Mean nearest-neighbour distance and layer spacing of sheets that contain tellurium

We worked through 16 sheets that contain tellurium in MACE, computing the mean nearest-neighbour distance and layer spacing of each with MACE-MPA-0+D3(BJ), and the results went into the table below.

<table>
<tr><th>crystal</th><th>form</th><th>mean nearest-neighbour distance (Å)</th><th>layer spacing (Å)</th></tr>
<tr><td>Bi3SbTe6</td><td>2 layers</td><td>3.0632</td><td>10.183</td></tr>
<tr><td>BiSbTe3</td><td>turned 180°, Te over Bi</td><td>3.0556</td><td>10.265</td></tr>
<tr><td>Bi4Sb2Te9</td><td>2 layers</td><td>3.0541</td><td>10.155</td></tr>
<tr><td>Bi2Te2Se</td><td>parallel, Te over Bi</td><td>3.0522</td><td>10.297</td></tr>
<tr><td>Sb2Te3</td><td>turned 180°, Te over Sb</td><td>3.0256</td><td>10.135</td></tr>
<tr><td>GeSnBi4Te8</td><td>2 layers</td><td>3.0255</td><td>14.001</td></tr>
<tr><td>Sb4Te5Se</td><td>3 layers</td><td>3.0022</td><td>9.890</td></tr>
<tr><td>Bi2Sb2Te5S</td><td>3 layers</td><td>2.9396</td><td>10.034</td></tr>
<tr><td>BiSbTeSe2</td><td>parallel, Se over Bi</td><td>2.9042</td><td>9.907</td></tr>
<tr><td>Bi2Sb2Te3S3</td><td>2 layers</td><td>2.8315</td><td>9.853</td></tr>
<tr><td>MoTeSe</td><td>turned 180°, Te over Se</td><td>2.6051</td><td>7.408</td></tr>
<tr><td>Cr2SiGeTe6</td><td>4 layers</td><td>2.5560</td><td>6.694</td></tr>
<tr><td>GaTe</td><td>2 layers</td><td>2.5532</td><td>7.258</td></tr>
<tr><td>WTeS</td><td>4 layers</td><td>2.5277</td><td>6.653</td></tr>
<tr><td>Ga4TeSe3</td><td>2 layers</td><td>2.4800</td><td>8.019</td></tr>
<tr><td>Li2TeO3</td><td>2 layers</td><td>1.9017</td><td>6.506</td></tr>
</table>

Of all the crystals, Bi3SbTe6 had the largest mean nearest-neighbour distance, 3.0632 Å, and Li2TeO3 had the smallest mean nearest-neighbour distance, 1.9017 Å. When we lined up mean nearest-neighbour distance against layer spacing, the crystals with a larger mean nearest-neighbour distance mostly had a larger layer spacing too, though not in every case. Bi3SbTe6 and GeSnBi4Te8 were among the cases that broke the trend. With 3.0632 Å, Bi3SbTe6 had a mean nearest-neighbour distance that was larger than the 3.0255 Å of GeSnBi4Te8, and still its layer spacing of 10.183 Å was smaller than the 14.001 Å of GeSnBi4Te8. GeSnBi4Te8 had a mean nearest-neighbour distance of 3.0255 Å and Sb4Te5Se one of 3.0022 Å, nearly equal, yet the layer spacing of GeSnBi4Te8 was 14.001 Å and that of Sb4Te5Se was 9.890 Å.